Results for films with (001) faces: electron affinity and minimum direct gap

Using CP2K 2026.2 with PBE, we computed electron affinity and minimum direct gap for 16 films with (001) faces. The values follow. Structures were relaxed beforehand with PBEsol.

| crystal | crystal structure | film | electron affinity (eV) | minimum direct gap (eV) |
|---|---|---|---|---|
| Co2GeSeS2(001) | P2_1 | 11.1 Å | 4.904 | 0.267 |
| Ir2SbAsS2(001) | P2_1 | 5.9 Å | 4.439 | 0.502 |
| SnO2(001) | Pa-3 | 7.7 Å | 6.698 | 0.731 |
| PdSeS(001) | P2_1/c | 5.8 Å | 4.616 | 0.768 |
| PdPtSe4(001) | P2_1/c | 5.9 Å | 4.196 | 1.096 |
| Si(001) | diamond | 9.5 Å, H-capped | 3.659 | 1.423 |
| InSb(001) | Pa-3 | 4.0 Å | 3.701 | 1.423 |
| Na3PS3O(001) | – | 14 Å, O at the surface | 2.522 | 2.333 |
| HfTiO4(001) | P2_1 | 5.0 Å | 1.995 | 2.809 |
| Al2O3(001) | C2/m | 16.4 Å | 3.972 | 2.810 |
| TiO2(001) | C2/m | 12.5 Å | 4.426 | 2.821 |
| NbAlO4(001) | C2/m | 12.3 Å | 3.620 | 3.370 |
| ScTaO4(001) | P2/c | 10.2 Å | 3.329 | 3.375 |
| ScAlO3(001) | Pnma | 9.8 Å | 2.869 | 3.610 |
| ZrGeO4(001) | I4_1/a | 10.5 Å | 3.631 | 3.904 |
| RbCl(001) | rock salt | 16.4 Å | 1.144 | 4.824 |

The electron affinity spans from 1.144 eV for RbCl(001) to 6.698 eV for SnO2(001). A larger minimum direct gap mostly goes with a smaller electron affinity. Compared with HfTiO4(001), ZrGeO4(001) has a larger minimum direct gap (3.904 eV, 2.809 eV) and still a larger electron affinity (3.631 eV, 1.995 eV). The minimum direct gap of HfTiO4(001) (2.809 eV) is close to that of TiO2(001) (2.821 eV), while the electron affinities differ clearly (1.995 eV and 4.426 eV).